### Table of calculated minimum direct gaps for crystals of space group I-4

For 16 crystals of space group I-4, the minimum direct gaps were calculated with PBEsol using VASP 6.6.1. The results are collected in the following table. Unlike the other columns, the mean atomic mass is derived from the formula alone and was not calculated.

```
crystal	mean atomic mass (u)	minimum direct gap (eV)
NaLiAsPN4	24	4.34
MgCdCl4	46	4.00
BaSrTiSnO6	49	3.07
LiBePS4	25	2.89
GaAg2BS4	53	1.72
ZnCu2SiS4	44	1.63
YGaIn2N4	56	1.25
InCu2BS4	48	1.22
Li2GePbSe4	76	1.19
AgAuRe2O8	67	1.13
TiZnCu2S4	46	1.08
In2HgS4	80	1.07
GaCu2BTe4	90	0.94
GaInAg2S4	66	0.59
MgHg4S5	99	0.18
Cu2ZnSnS4	55	0.15
```

The largest minimum direct gap in the table belongs to NaLiAsPN4 (4.34 eV), the smallest to Cu2ZnSnS4 (0.15 eV). There is a general tendency for the minimum direct gap to be smaller in crystals with a higher mean atomic mass. The tendency does not hold for YGaIn2N4 and TiZnCu2S4: with 56 u the mean atomic mass of YGaIn2N4 is higher than the 46 u of TiZnCu2S4, while the minimum direct gap of YGaIn2N4, 1.25 eV, is larger than that of TiZnCu2S4, 1.08 eV. For the 3 crystals that contain lithium, the minimum direct gap averages 2.81 eV. The corresponding figure for the other crystals is 1.39 eV.